Calculated bulk modulus, mean nearest-neighbour distance, maximum zone-centre phonon frequency without LO shift and shear modulus for crystals of three elements

For 13 crystals of three elements we computed the bulk modulus, mean nearest-neighbour distance, maximum zone-centre phonon frequency without LO shift and shear modulus with PET-MAD-S 1.6 in UPET, and the results are collected in the table.

| crystal | bulk modulus (GPa) | mean nearest-neighbour distance (Å) | max. phonon at Γ, no LO shift (cm⁻¹) | shear modulus (GPa) |
|---|---|---|---|---|
| MgSiO3 (R-3c) | 112 | 1.6826 | 1078.48 | 62.28 |
| Al4PN3 (P-43m) | 169 | 1.9918 | 606.74 | 101.12 |
| Nb2PbO6 (P-31m) | 100 | 2.0543 | 725.71 | 41.46 |
| Si6SnC (R3m) | 96 | 2.1603 | 571.32 | 56.22 |
| Sc2GaN3 (P-3m1) | 219 | 2.1875 | 696.30 | 122.28 |
| Sc5GaN6 (C2/m) | 205 | 2.2047 | 663.24 | 150.64 |
| HfNbC2 (P4/mmm) | 252 | 2.2736 | 614.87 | 177.72 |
| GaIn4As5 (R3m) | 56 | 2.5831 | 253.36 | 26.56 |
| Y2PCl3 (P4/mmm) | 58 | 2.6858 | 250.94 | 32.21 |
| SrCd4Ir (Pmma) | 51 | 2.8097 | 196.62 | 18.94 |
| Na6ZnGa2 (R-3m) | 21 | 2.8818 | 244.94 | 8.69 |
| K3Na2Br5 (I4/mmm) | 17 | 3.1175 | 168.19 | 10.52 |
| Cs3IBr2 (P-6m2) | 10 | 3.7059 | 93.73 | 4.37 |

There is a tendency in the table: a higher shear modulus mostly comes with a higher bulk modulus. Compare Si6SnC with Nb2PbO6. Although Si6SnC has a higher shear modulus (56.22 GPa versus 41.46 GPa), its bulk modulus is lower (96 GPa versus 100 GPa). The bulk modulus spans the range from 10 GPa for Cs3IBr2 to 252 GPa for HfNbC2.